Calculated surface energy and density of states near the Fermi level of films with (111) faces

Table contents: surface energy and density of states near the Fermi level of 13 films with (111) faces, from PBEsol calculations performed with VASP 6.6.1.

```
crystal        crystal structure    film  surface energy (J/m²)  DOS within 0.2 eV of the Fermi level (states/eV per atom)
Ni(111)                      fcc  16.0 Å                  2.307                                                      1.724
Sc3In(111)            Cu3Au type   5.2 Å                  1.268                                                      1.708
AuPd3(111)            Cu3Au type   6.8 Å                  1.560                                                      1.617
Mn3Ge(111)            Cu3Au type   6.2 Å                  2.105                                                      1.400
Mg3Sc(111)            Cu3Au type   5.2 Å                  0.915                                                      1.329
Fe(111)                      bcc   7.2 Å                  3.177                                                      1.276
NbCd3(111)            Cu3Au type   7.3 Å                  1.533                                                      1.256
HfIr3(111)            Cu3Au type   6.8 Å                  2.820                                                      1.121
Fe3Ge(111)            Cu3Au type   4.1 Å                  1.884                                                      1.092
HgPt3(111)            Cu3Au type   9.3 Å                  1.260                                                      1.055
Ni3Si(111)            Cu3Au type   6.0 Å                  2.196                                                      1.012
CoSi2(111)              fluorite  15.4 Å                  1.730                                                      0.458
Rb2SbCl6(111)              Fm-3m  11.7 Å                  0.060                                                      0.359
```

- No correlation between density of states near the Fermi level and surface energy can be identified from these values.
- Fe(111) and NbCd3(111) have nearly equal density of states near the Fermi level (1.276 states/eV per atom and 1.256 states/eV per atom) but clearly different surface energy (3.177 J/m² and 1.533 J/m²).
- The density of states near the Fermi level of Ni(111), 1.724 states/eV per atom, is the maximum of the set. The minimum, 0.359 states/eV per atom, belongs to Rb2SbCl6(111).